## The maximum atomic spin moment and density of states near the Fermi level of crystals that contain iron

For 10 crystals that contain iron, the maximum atomic spin moment and density of states near the Fermi level were calculated with RPBE in Quantum ESPRESSO, and the results are collected in the following table. The crystal structures had been relaxed beforehand with PBEsol.

| crystal | structure | max. spin moment of an atom (μB) | DOS within 0.2 eV of the Fermi level (states/eV per atom) |
|---|---|---|---|
| InFeO3 | R-3c | 2.3 | 0.60 |
| Fe2PdPt | Pmmm | 3.0 | 0.63 |
| Fe3Si | Fm-3m | 2.6 | 0.68 |
| Fe2Co3Pt3 | P4mm | 2.9 | 0.77 |
| CrFeSi2 | P2_1 | 0.6 | 0.82 |
| Fe5Co4Ni | P4/mmm | 2.8 | 0.86 |
| GaFe3 | Fm-3m | 2.4 | 0.87 |
| Fe3Pb | Fm-3m | 2.7 | 0.88 |
| FeCoPt | Imm2 | 2.8 | 1.06 |
| FeCoPd | P3m1 | 2.8 | 1.17 |

At one end of the range lies Fe2PdPt, with a maximum atomic spin moment of 3.0 μB, and at the other end lies CrFeSi2, with a maximum atomic spin moment of 0.6 μB. For these crystals, knowledge of the density of states near the Fermi level gives no clear indication of the maximum atomic spin moment.